# Crystals that contain germanium: electronic permittivity, minimum direct gap and maximum zone-centre phonon frequency without LO shift

Listed here are 7 crystals that contain germanium with their electronic permittivity, minimum direct gap and maximum zone-centre phonon frequency without LO shift, as calculated with r2SCAN in the unnamed plane-wave code.

```
crystal   structure  electronic relative permittivity  minimum direct gap (eV)  max. phonon at Γ, no LO shift (cm⁻¹)
Hf3GeO8        Immm                               4.4                      2.9                                 822.8
Si2GeN4          P1                               4.3                      4.4                                1023.0
MgGeP2        I-42d                               8.4                      1.7                                 389.0
TiGeN2O          Cc                               4.6                      3.1                                 893.7
MgGeAsP  I2_12_12_1                               9.1                      1.6                                 366.0
GeO2         P6_222                               2.6                      4.1                                1047.1
Ge3SnO8        Immm                               4.1                      2.1                                 855.2
```

A higher maximum zone-centre phonon frequency without LO shift mostly goes with a larger minimum direct gap in this table. GeO2 has a higher maximum zone-centre phonon frequency without LO shift than Si2GeN4 (1047.1 cm⁻¹ against 1023.0 cm⁻¹), yet its minimum direct gap is smaller: 4.1 eV against 4.4 eV. The minimum direct gap ranges from 1.6 eV for MgGeAsP to 4.4 eV for Si2GeN4.